## Ionisation energy and minimum direct gap computed for sheets that contain selenium

This section treats 9 sheets that contain selenium. The table gives their ionisation energy and minimum direct gap, each computed with HSE06 in VASP. The geometries rest on PBE+D3(BJ), with which we relax each crystal before the calculations reported here.

```
crystal,form,ionisation energy (eV),minimum direct gap (eV)
HfSe2,2 layers,5.947,2.20
Bi2Te2Se,"parallel, Te over Se",5.285,0.87
PtSe2,"parallel, Se over Pt",5.661,1.69
P2Se3,2 layers,5.833,2.63
WSe2,single layer,5.460,2.15
MoSe2,"turned 180°, Se over a hollow",5.495,2.10
Sb2Se3,2 layers,5.324,1.35
GeAsSe,2 layers,6.145,2.55
GaSe,"turned 180°, Se over Se",6.108,2.60
```

As a rule, though not without exception, the crystals with the higher ionisation energy also show the larger minimum direct gap. PtSe2 and WSe2 depart from the trend. With an ionisation energy of 5.661 eV, PtSe2 exceeds WSe2 (5.460 eV), yet the minimum direct gap of PtSe2, 1.69 eV, is smaller than that of WSe2, 2.15 eV. Among these crystals, GeAsSe has the highest ionisation energy, 6.145 eV, and Bi2Te2Se the lowest, 5.285 eV.